The following 9 crystals of space group R3m were calculated with PBEsol in the unnamed code, and the table reports their estimated Vickers hardness and effective electron mass. The mean atomic mass requires no calculation beyond the chemical formula of each crystal.

\begin{tabular}{lrrr}
\hline
crystal & estimated Vickers hardness (GPa) & electron mass (mₑ) & mean atomic mass (u) \\
\hline
AlGa4P5 & 8 & 0.39 & 46.1 \\
Al3Ga2As5 & 6 & 0.07 & 59.5 \\
Ga3B2P5 & 10 & 0.42 & 38.6 \\
Al7Sb6As & 5 & 0.12 & 71.0 \\
Al5SbAs3P & 6 & 0.33 & 51.2 \\
AlGa3InN5 & 14 & 0.14 & 42.1 \\
AlGa4N5 & 16 & 0.18 & 37.6 \\
AlGa4As5 & 6 & 0.04 & 68.0 \\
Al2GaIn2N5 & 12 & 0.12 & 42.3 \\
\hline
\end{tabular}

A higher mean atomic mass usually goes with a lower estimated Vickers hardness in this table. The trend does not hold for AlGa3InN5 and Ga3B2P5. Although the mean atomic mass of AlGa3InN5 is higher (42.1 u compared with 38.6 u), its estimated Vickers hardness of 14 GPa is higher than the 10 GPa of Ga3B2P5.

It should be kept in mind that these calculations do not establish whether each crystal can be made. Some of the crystals exist only on paper.